Calculated values of the elastic constant C12, formation energy and transverse speed of sound for 7 crystals of space group P-4m2 that contain lead are summarized below. The calculations used PET-OMat-S as implemented in UPET 0.3.1.

| crystal | C12 (GPa) | formation energy (eV/atom) | transverse speed of sound (km/s) |
|---|---|---|---|
| LiAgPbN2 | 71.4 | 0.5843 | 1.4 |
| GePb2C | 46.7 | 0.9609 | 1.5 |
| GePb4C3 | 33.4 | 1.2047 | 1.9 |
| Ge2SnPb | 15.9 | 0.1504 | 1.9 |
| Ge3Pb | 25.3 | 0.1758 | 1.9 |
| SiGe2Pb | 29.4 | 0.2172 | 2.1 |
| Si14GePb | 27.1 | 0.0921 | 4.0 |

Among these crystals, GePb4C3 has the highest formation energy, 1.2047 eV/atom, and Si14GePb the lowest, 0.0921 eV/atom. As a rule, though not without exceptions, the crystals with the higher formation energies also show the higher elastic constants C12. An example that departs from the trend is GePb4C3. Its formation energy of 1.2047 eV/atom lies above the 0.5843 eV/atom of LiAgPbN2, yet its elastic constant C12 is lower: 33.4 GPa against 71.4 GPa.